### Films that contain zirconium compared by density of states near the Fermi level and work function

This table brings together 6 films that contain zirconium and their density of states near the Fermi level and work function. The numbers come from SCAN calculations run in GPAW 26.7.0. The crystal structures had been relaxed beforehand with PBE.

| crystal | crystal structure | film | DOS within 0.2 eV of the Fermi level (states/eV per atom) | work function (eV) |
|---|---|---|---|---|
| ZrNi(001) | Cmcm | 12.2 Å | 0.734 | 3.963 |
| ZrHfC2(110) | P4/mmm | 9.4 Å | 0.133 | 4.092 |
| ZrPtGe2(100) | Pmn2_1 | 8.2 Å | 0.468 | 4.197 |
| Zr2Cd3Ir3(111) | – | 9 Å, Cd at the surface | 0.443 | 4.330 |
| ZrIr3(111) | – | 9 Å, Ir at the surface | 1.026 | 4.799 |
| Zr3Pt2Si5(010) | – | 10 Å, Pt at the surface | 0.433 | 5.184 |

Knowing the density of states near the Fermi level of a crystal here tells you little about its work function.